**Summary of maximum atomic spin moment and maximum gap near the Fermi level across point defects in crystals that contain oxygen**

Below are maximum atomic spin moment and maximum gap near the Fermi level of 10 point defects in crystals that contain oxygen. All values come from PBEsol calculations run in Quantum ESPRESSO. Geometries come from an earlier relaxation with PBE.

<table>
<tr><th>crystal</th><th>crystal structure</th><th>defect</th><th>max. spin moment of an atom (μB)</th><th>max. gap near the Fermi level (eV)</th></tr>
<tr><td>LiNbGeO5</td><td>Pnma</td><td>Li-on-Nb antisite, cell of 32 atoms</td><td>1.084</td><td>2.5</td></tr>
<tr><td>Mg2PbS3O12</td><td>P6_3/m</td><td>H interstitial, cell of 37 atoms</td><td>0.702</td><td>2.9</td></tr>
<tr><td>BaSrZr2O6</td><td>I-42m</td><td>16.7% N</td><td>0.624</td><td>2.1</td></tr>
<tr><td>ZrHfO4</td><td>P-4m2</td><td>N-doped, cell of 24 atoms</td><td>0.503</td><td>2.9</td></tr>
<tr><td>Mg2SiGeO6</td><td>Cm</td><td>Mg vacancy (6-fold site), cell of 29 atoms</td><td>0.464</td><td>2.9</td></tr>
<tr><td>TaNbO5</td><td>Pm</td><td>Mo-doped, cell of 28 atoms</td><td>0.436</td><td>1.5</td></tr>
<tr><td>SnSiO4</td><td>I4_1/amd</td><td>Sn vacancy, cell of 35 atoms</td><td>0.427</td><td>1.3</td></tr>
<tr><td>Y2SiGeO7</td><td>Cm</td><td>Y vacancy, cell of 32 atoms</td><td>0.417</td><td>4.0</td></tr>
<tr><td>Si2N2O</td><td>Cmc2_1</td><td>25% Bi</td><td>0.209</td><td>2.9</td></tr>
<tr><td>Mg2GeSnO6</td><td>R3</td><td>Sb-doped, cell of 40 atoms</td><td>0.127</td><td>1.6</td></tr>
</table>

Knowing the maximum gap near the Fermi level of a crystal here says little about its maximum atomic spin moment. The maximum atomic spin moment spans 0.127 μB (Sb-doped Mg2GeSnO6) to 1.084 μB (the Li-on-Nb antisite in LiNbGeO5).